**Results for crystals that contain silicon: elastic constant C33, shear modulus and maximum zone-centre phonon frequency without LO shift**

The table below lists the elastic constant C33, shear modulus and maximum zone-centre phonon frequency without LO shift of 10 crystals that contain silicon, calculated with MACE-MPA-0 in MACE.

| crystal | C33 (GPa) | shear modulus (GPa) | max. phonon at Γ, no LO shift (cm⁻¹) |
|---|---|---|---|
| Ta6AlSiC4 (P-6m2) | 385 | 142.9 | 578.5 |
| Ta5Nb5Si6 (I-4) | 381 | 133.7 | 479.1 |
| TaSi4C5 (P3m1) | 443 | 113.2 | 819.0 |
| Mn2GaCo4Si (R-3m) | 390 | 101.1 | 324.2 |
| NbNi2Si2 (I4/mmm) | 281 | 71.8 | 517.1 |
| Nb4VSi (P4/mcc) | 206 | 45.6 | 312.6 |
| Pd4SiGe3 (I4mm) | 240 | 33.3 | 285.3 |
| Zr2HfSiO8 (I-42m) | 318 | 30.0 | 765.0 |
| HfZn4SiO8 (I-4) | 134 | 27.6 | 791.7 |
| Pt6SiGe2 (P-6) | 208 | 21.5 | 328.2 |

Of all crystals listed, TaSi4C5 shows the highest elastic constant C33 (443 GPa). At the other end of the range stands HfZn4SiO8, with 134 GPa. As a rule, though not without exceptions, a higher shear modulus is accompanied by a higher elastic constant C33. The trend does not hold for all pairs. The shear modulus of Ta6AlSiC4 is higher than that of TaSi4C5 (142.9 GPa against 113.2 GPa), but its elastic constant C33 is lower (385 GPa against 443 GPa).